**Data set on crystals that contain phosphorus, with effective electron mass and minimum direct gap**

For 6 crystals that contain phosphorus, effective electron mass and minimum direct gap were calculated with r2SCAN+rVV10 in VASP and are given in the table. Relaxation of the structures had been done with r2SCAN, ahead of the calculations listed here. The mean atomic mass came from the formula, not from the calculations. Calculations of this kind do not show whether all of these crystals can be made, and some of them exist only on paper.

| crystal | electron mass (mₑ) | minimum direct gap (eV) | mean atomic mass (u) |
|---|---|---|---|
| Ga2In4As3P3 (P3m1) | 0.048 | 0.4 | 76 |
| NaSrIn3P4 (P-43m) | 0.077 | 0.6 | 64 |
| Al2In6AsP7 (P3m1) | 0.113 | 1.4 | 65 |
| MgSiAsP (I2_12_12_1) | 0.342 | 1.5 | 40 |
| InPO4 (P3_121) | 0.481 | 3.8 | 35 |
| Sr3P4 (Fdd2) | 0.746 | 1.2 | 55 |

The largest minimum direct gap was found for InPO4, at 3.8 eV. The smallest minimum direct gap was that of Ga2In4As3P3, at 0.4 eV. Where the minimum direct gap was larger, the mean atomic mass was mostly lower. Al2In6AsP7 and NaSrIn3P4 did not fit the tendency. Al2In6AsP7 had the larger minimum direct gap, 1.4 eV against 0.6 eV, and still the higher mean atomic mass, 65 u against 64 u.